For 10 crystals that contain arsenic, the table gives the band gaps as calculated with PBE+D3(BJ) using SIESTA 5.4.2. Before these calculations, the structures had been relaxed with PBE. The mean atomic mass is derived from the formula alone. PBE+D3(BJ) usually gives band gaps below the measured values.

\begin{tabular}{lrr}
\hline
crystal & mean atomic mass (u) & band gap (eV) \\
\hline
Ba3Cd2As4 (C2/m) & 104.1 & 0.00 \\
In4SbAs3 (P3m1) & 100.7 & 0.00 \\
GaInAs2 (R3m) & 83.6 & 0.00 \\
In6AsP5 (R3) & 76.6 & 0.44 \\
Al3Ga2As5 (I-4m2) & 59.5 & 1.12 \\
AlGa2As2P (P3m1) & 57.9 & 0.88 \\
BaCaLuAsO6 (P4\_2/mmc) & 52.3 & 2.95 \\
Al3GaAs3P (R3m) & 50.8 & 1.24 \\
Al2GaAsP2 (Imm2) & 43.4 & 1.51 \\
Al5InAsP5 (R3) & 40.0 & 1.88 \\
\hline
\end{tabular}

As a rule, the band gap is smaller where the mean atomic mass is higher, with some exceptions. Compared with Al2GaAsP2, BaCaLuAsO6 has the higher mean atomic mass (52.3 u against 43.4 u) and still the larger band gap (2.95 eV against 1.51 eV).